### Results for crystals of three elements: volume per atom, minimum direct gap and density

Calculated quantities: volume per atom, minimum direct gap and density. Set: 12 crystals of three elements. Method: PW91. Program: GPAW.

| crystal | volume per atom (Å³) | minimum direct gap (eV) | density (g/cm³) |
|---|---|---|---|
| LiGaO2 (R-3m) | 9.294 | 3.80 | 4.854 |
| MgSiN2 (I-42d) | 10.822 | 3.73 | 3.084 |
| NaScO2 (R-3m) | 11.915 | 4.69 | 3.482 |
| HfPbO3 (cubic perovskite) | 14.430 | 2.44 | 9.981 |
| CsAlO2 (Fd-3m) | 17.343 | 4.29 | 4.593 |
| ZnAl2S4 (spinel) | 18.312 | 2.51 | 3.207 |
| MgAl2S4 (spinel) | 19.169 | 2.57 | 2.556 |
| Ga4As3P (Pc) | 23.188 | 0.40 | 4.786 |
| Zr3HfSe8 (P-4m2) | 24.099 | 0.38 | 6.224 |
| BaMg2As2 (P-3m1) | 27.421 | 1.36 | 4.067 |
| CaPdBr6 (R-3) | 29.863 | 0.75 | 4.351 |
| CsCdBr3 (cubic perovskite) | 35.137 | 1.01 | 4.584 |

On the whole, minimum direct gap decreases as volume per atom increases. Entries with a larger volume per atom mostly show a smaller minimum direct gap. Compare CsCdBr3 (volume per atom 35.137 Å³, minimum direct gap 1.01 eV) with Zr3HfSe8 (volume per atom 24.099 Å³, minimum direct gap 0.38 eV). Here the crystal with the larger volume per atom has the larger minimum direct gap. The largest value of volume per atom is found for CsCdBr3, the smallest for LiGaO2. The two values are 35.137 Å³ and 9.294 Å³. Mean volume per atom: 13.245 Å³ for the 4 crystals that contain oxygen, 23.501 Å³ for the remaining crystals.